### Table of calculated shear modulus, bulk modulus and mean nearest-neighbour distance: crystals of three elements

Below are 6 crystals of three elements, each with its shear modulus, bulk modulus and mean nearest-neighbour distance as calculated with PBE in VASP.

| crystal | structure | shear modulus (GPa) | bulk modulus (GPa) | mean nearest-neighbour distance (Å) |
|---|---|---|---|---|
| YSc5N6 | C2/m | 144.20 | 188.1 | 2.24 |
| YSc2N3 | Immm | 136.48 | 181.3 | 2.28 |
| Ti2SiGe | C2/m | 53.90 | 122.7 | 2.62 |
| Mg3SeO2 | P-3m1 | 46.27 | 101.6 | 2.31 |
| Zn3Se2S | I-4m2 | 28.91 | 60.8 | 2.43 |
| NaLiCl2 | P4/mmm | 16.74 | 27.1 | 2.73 |

Where the mean nearest-neighbour distance is larger, the bulk modulus is mostly lower. The tendency does not hold between Ti2SiGe and Mg3SeO2: the mean nearest-neighbour distance is 2.62 Å for Ti2SiGe and 2.31 Å for Mg3SeO2, but the bulk modulus is 122.7 GPa for Ti2SiGe and 101.6 GPa for Mg3SeO2, so Ti2SiGe has the higher bulk modulus.